Take 12 crystals of space group P4mm. Their density and volume per atom were worked out with PBEsol in the unnamed code, and that is what the table shows.

| crystal | density (g/cm³) | volume per atom (Å³) |
|---|---|---|
| Fe2Co3Au3 | 13.7 | 13.28 |
| CuRuMo2 | 10.6 | 13.96 |
| AlGaCu2Rh2Ru2 | 10.2 | 12.89 |
| Fe2Co3Ag3 | 9.7 | 13.14 |
| Fe2Co3Ni3 | 9.1 | 10.59 |
| Fe2Co3Cu3 | 9.1 | 10.97 |
| HgSnPb2Te4 | 8.3 | 31.25 |
| TaAl3Ag2 | 8.1 | 16.31 |
| TiNbAl5Cu2Rh5 | 8.0 | 13.54 |
| Ti2Al5Cu2Rh5 | 7.7 | 13.43 |
| ZrTi2NbN4 | 6.8 | 10.30 |
| Zr2Ti2SiGe | 5.9 | 17.66 |

If you run down the column, HgSnPb2Te4 has the largest volume per atom at 31.25 Å³, and ZrTi2NbN4 has the smallest at 10.30 Å³. Sorting by density leaves the volumes per atom scattered, so for this set there is no clear link between them. So the density is the mean atomic mass divided by the volume per atom, and with u and Å³ as units the conversion to g/cm³ is a factor of 1.6605.